Overview of band gaps in crystals of space group Imm2

For this table we calculated the band gaps of 8 crystals of space group Imm2, using SCAN as implemented in VASP 6.6.1. We started from structures that had been relaxed with PBEsol. Unlike the other columns, the mean atomic mass is worked out from the formula alone.

\begin{tabular}{lrr}
\hline
crystal & mean atomic mass (u) & band gap (eV) \\
\hline
YScGaN3 & 41 & 1.381 \\
AlCuAg & 66 & 0.000 \\
YScAlN3 & 34 & 0.973 \\
BaSrPb2O6 & 74 & 0.462 \\
Al2In5As6P & 79 & 0.616 \\
GaIn4Sb3N2 & 92 & 0.000 \\
YScInN3 & 48 & 1.616 \\
AlGaAuSb3 & 110 & 0.000 \\
\hline
\end{tabular}

There is a general trend in the table for the band gap to be smaller where the mean atomic mass is higher. One exception is Al2In5As6P. Its mean atomic mass is higher than that of AlCuAg (79 u against 66 u), yet its band gap is larger (0.616 eV against 0.000 eV). YScInN3 and YScAlN3 form another exception. The mean atomic mass of YScInN3 is 48 u and that of YScAlN3 is 34 u, so YScInN3 has the higher mean atomic mass of the two. Its band gap, however, is larger: 1.616 eV for YScInN3 against 0.973 eV for YScAlN3. If you split the table, the 3 crystals that contain yttrium come to a mean band gap of 1.323 eV, compared with 0.216 eV for the rest.